Calculated lattice parameter a and transverse speed of sound of crystals with the fluorite structure

The table below gives lattice parameter a and transverse speed of sound for 8 crystals with the fluorite structure. All values were obtained from r2SCAN calculations carried out in the unnamed code.

| crystal | a (Å) | transverse speed of sound (km/s) |
|---|---|---|
| PtSn2 | 6.485 | 1.6 |
| CdF2 | 5.388 | 2.3 |
| LiGa2 | 5.894 | 1.2 |
| MoH2 | 4.395 | 3.6 |
| NbO2 | 4.971 | 3.3 |
| VO2 | 4.711 | 4.3 |
| YH2 | 5.201 | 3.6 |
| PbF2 | 5.921 | 1.8 |

The largest lattice parameter a in the table belongs to PtSn2 (6.485 Å), and the smallest to MoH2 (4.395 Å). As a rule, though not without exceptions, the crystals with the higher transverse speeds of sound show the smaller lattice parameters a. Compared with LiGa2, PtSn2 has a higher transverse speed of sound (1.6 km/s versus 1.2 km/s) but a lattice parameter a that is larger (6.485 Å versus 5.894 Å), contrary to the general tendency.